We calculated the refractive indices at 589 nm with excitons for 13 crystals of two elements and collected the results in the table below. The method was HSE06+BSE, and the program was VASP. The structures used here came from an earlier relaxation with HSE06. The mean atomic mass in the table was not a result of the calculations. It followed directly from the chemical formula.

\begin{tabular}{lrrr}
\hline
crystal & structure & refractive index at 589 nm, with excitons & mean atomic mass (u) \\
\hline
TiO2 & rutile & 2.738 & 27 \\
SnO2 & fluorite & 2.358 & 50 \\
CaBr2 & fluorite & 2.077 & 67 \\
ZrO2 & P2\_1/c & 2.293 & 41 \\
ScN & P4\_2/mnm & 2.592 & 29 \\
ZrO2 & Pca2\_1 & 2.341 & 41 \\
HfO2 & rutile & 2.088 & 70 \\
ZrO2 & Pbcn & 2.265 & 41 \\
SnO2 & I4\_1/amd & 2.000 & 50 \\
BeTe & zinc blende & 3.016 & 68 \\
BN & wurtzite & 2.198 & 12 \\
BeO & P4\_2/mnm & 1.753 & 13 \\
Nb2O5 & C2/m & 2.248 & 38 \\
\hline
\end{tabular}

We also compared the refractive index at 589 nm with excitons with the mean atomic mass, but in this table the two showed no clear relation. Looking down the refractive index at 589 nm with excitons column, we found the largest value for BeTe (3.016) and the smallest for BeO (1.753).